Computed net spin moments per atom of crystals that contain fluorine

We calculate the net spin moments per atom of 13 crystals that contain fluorine with r2SCAN in VASP 6.6.1 and collect the values in the table below. All structures were relaxed with PBE+U before these calculations. Unlike the other columns, the mean atomic mass follows directly from the formula. Such calculations leave open whether all these crystals can be made, and several of them exist only as calculated structures.

```
crystal,mean atomic mass (u),net moment per atom (μB)
NaFe2SnF9 (C2/c),32.64,0.000
RbFe4O5F (C2/m),37.08,0.000
KNi3F7 (Imma),31.65,0.001
Li2Fe2F7 (Imm2),23.51,0.048
Ni5CuF12 (Cmmm),32.50,0.056
V2CrTlF11 (C2/m),37.82,0.132
Na2CaVF7 (Imma),24.54,0.182
Mn5B3O9F (Cm),26.12,0.278
BaCrOF4 (Fdd2),40.19,0.286
Cs3MnZn2F9 (P6_3/mmc),50.36,0.333
Na2TiMnF8 (I-4),25.06,0.417
CrSeO3F (P2_1/c),32.99,0.500
K2Mn3CuF12 (R-3m),29.70,0.729
```

Sorting by the mean atomic mass leaves the net spin moment per atom without any clear pattern.